**Computed mean nearest-neighbour distance and formation energy for a set of crystals that contain nitrogen**

This table collects the mean nearest-neighbour distance and formation energy of 6 crystals that contain nitrogen. The values come from PBEsol+SOC calculations carried out in VASP 6.6.1.

\begin{tabular}{lrrr}
\hline
crystal & structure & mean nearest-neighbour distance (Å) & formation energy (eV/atom) \\
\hline
HfMoN2 & P-3m1 & 2.206 & -1.0631 \\
HfN & rock salt & 2.246 & -1.9626 \\
ZrHfN2 & P4/mmm & 2.260 & -1.9628 \\
ZrMoN2 & P-3m1 & 2.207 & -1.0471 \\
TiMoN2 & P-3m1 & 2.128 & -1.2009 \\
ZrN & rock salt & 2.277 & -1.9696 \\
\hline
\end{tabular}

Crystals with a larger mean nearest-neighbour distance tend to have a lower formation energy. Compare ZrMoN2 and TiMoN2. The mean nearest-neighbour distance is larger for ZrMoN2 (2.207 Å) than for TiMoN2 (2.128 Å), while the formation energy is higher for ZrMoN2 (−1.0471 eV/atom) than for TiMoN2 (−1.2009 eV/atom). The largest mean nearest-neighbour distance in the table belongs to ZrN (2.277 Å), the smallest to TiMoN2 (2.128 Å). Down the group, the mean nearest-neighbour distance does not change in one direction: TiMoN2 2.128 Å, ZrMoN2 2.207 Å, HfMoN2 2.206 Å.